Computed density and mean nearest-neighbour distance for crystals of space group C2/m

This report covers 9 crystals of space group C2/m. Their density and mean nearest-neighbour distance were obtained from PBEsol calculations carried out in Quantum ESPRESSO 7.5 and are given in the following table. The mean atomic mass listed in the table is not a result of the calculations but follows directly from the chemical formula.

```
crystal        density (g/cm³)  mean atomic mass (u)  mean nearest-neighbour distance (Å)
Na2CO3                     2.6                  17.7                                1.669
Li5NbO5                    3.3                  18.9                                1.954
Ca6Ge2SO                   3.0                  43.4                                2.523
K6TeC                      1.8                  46.8                                3.099
YScIn2N4                   6.9                  52.4                                2.290
GaInN2                     8.0                  53.1                                2.170
Si5Pb                      4.2                  57.9                                2.390
Sr2CaMgCu4Sb4              6.0                  81.7                                2.750
HfNb                      11.5                 135.7                                2.848
```

The table shows a tendency for density and mean atomic mass to increase together, though not without exceptions. The comparison of Li5NbO5 with K6TeC runs against this tendency. Although the density of Li5NbO5 is higher, at 3.3 g/cm³ compared with 1.8 g/cm³, its mean atomic mass of 18.9 u is lower than the 46.8 u of K6TeC. The atoms of K6TeC are heavier than those of Li5NbO5. They also occupy more space (43.3 Å³ against 9.6 Å³ per atom), and this accounts for the lower density of K6TeC. The tendency is not followed by YScIn2N4 and Si5Pb either. For YScIn2N4 the density is 6.9 g/cm³ and for Si5Pb it is 4.2 g/cm³, so that YScIn2N4 has the higher density. Its mean atomic mass, however, is lower: 52.4 u for YScIn2N4 against 57.9 u for Si5Pb. Its heavier atoms notwithstanding, Si5Pb is less dense than YScIn2N4. The explanation lies in the volume per atom, which is 22.7 Å³ for Si5Pb and 12.6 Å³ for YScIn2N4. A distinction can be drawn between the 3 crystals that contain oxygen, with a mean density of 3.0 g/cm³, and the rest, with 6.4 g/cm³. At the upper end of the range, HfNb reaches a density of 11.5 g/cm³. At the lower end stands K6TeC, with 1.8 g/cm³.